Computed maximum gap near the Fermi level, change in volume per atom and distance to the site's neighbours of indium-doped crystals

For 7 indium-doped crystals, r2SCAN calculations in the unnamed plane-wave code yield the maximum gap near the Fermi level, change in volume per atom and distance to the site's neighbours shown in the table.

```
crystal  crystal structure                      defect  max. gap near the Fermi level (eV)  change in volume (%)  mean distance to neighbours (Å)
Si3Ge2                C2/m  In-doped, cell of 40 atoms                                0.57                  1.11                            2.554
SrTiO3    cubic perovskite  In-doped, cell of 40 atoms                                0.89                 -0.15                            2.768
ZnSiP2               I-42d  In-doped, cell of 32 atoms                                1.54                  2.19                            2.495
GeSn3O8               C2/m  In-doped, cell of 48 atoms                                1.83                  0.79                            2.129
TiO2                  Pnma  In-doped, cell of 24 atoms                                2.89                  4.54                            2.129
CaSc2O4               Cmcm  In-doped, cell of 42 atoms                                3.29                 -0.80                            2.281
Si3SnO8               Immm  In-doped, cell of 48 atoms                                4.58                  0.71                            2.047
```

In-doped Si3SnO8 has the largest maximum gap near the Fermi level in the table, at 4.58 eV, and In-doped Si3Ge2 the smallest, at 0.57 eV. A larger distance to the site's neighbours usually goes with a smaller maximum gap near the Fermi level in this set. The trend fails for In-doped CaSc2O4 against In-doped GeSn3O8: In-doped CaSc2O4 leads in distance to the site's neighbours (2.281 Å against 2.129 Å), but its maximum gap near the Fermi level is larger (3.29 eV against 1.83 eV).